**Minimum optical phonon frequency, mean nearest-neighbour distance and maximum zone-centre phonon frequency without LO shift of crystals of two elements**

For 14 crystals of two elements, the table gives minimum optical phonon frequency, mean nearest-neighbour distance and maximum zone-centre phonon frequency without LO shift as calculated with PET-OMat-S in UPET 0.3.1.

| crystal | structure | min. optical phonon at Γ (cm⁻¹) | mean nearest-neighbour distance (Å) | max. phonon at Γ, no LO shift (cm⁻¹) |
|---|---|---|---|---|
| SnSe | NiAs type | -60.8 | 3.0521 | 145.39 |
| HfHg2 | cubic Laves | -59.9 | 3.0133 | 207.41 |
| Mg5Hg | P2/m | 23.8 | 3.0323 | 253.52 |
| SiGe3 | P2/m | 51.9 | 2.4319 | 438.80 |
| NiSb3 | Im-3 | 60.2 | 2.5867 | 212.22 |
| AlAs | wurtzite | 73.1 | 2.4801 | 351.15 |
| AuSn2 | fluorite | 92.2 | 2.9388 | 93.72 |
| CrIr3 | Cu3Au type | 112.7 | 2.6996 | 176.91 |
| HfMo2 | cubic Laves | 136.8 | 2.8293 | 339.57 |
| YFe2 | cubic Laves | 139.6 | 2.7082 | 227.50 |
| Fe3Co5 | Pmm2 | 142.6 | 2.4053 | 322.94 |
| NiW | P4/mmm | 165.4 | 2.6552 | 217.59 |
| V3Mo5 | Im-3m | 179.3 | 2.6806 | 286.99 |
| SiC7 | P-43m | 519.9 | 1.6362 | 1195.34 |

At 3.0521 Å, the mean nearest-neighbour distance of SnSe is the largest in the table. At 1.6362 Å, that of SiC7 is the smallest. A higher maximum zone-centre phonon frequency without LO shift tends to go with a smaller mean nearest-neighbour distance. Mg5Hg and CrIr3 run against this: Mg5Hg has the higher maximum zone-centre phonon frequency without LO shift (253.52 cm⁻¹ against 176.91 cm⁻¹), yet its mean nearest-neighbour distance is larger (3.0323 Å against 2.6996 Å). The tendency also fails for HfMo2 and NiSb3: with 339.57 cm⁻¹ against 212.22 cm⁻¹, HfMo2 has a higher maximum zone-centre phonon frequency without LO shift, while its mean nearest-neighbour distance of 2.8293 Å is larger than NiSb3's 2.5867 Å. Imaginary frequencies appear in the table with a negative sign. Each one means that the structure, as given, is not stable.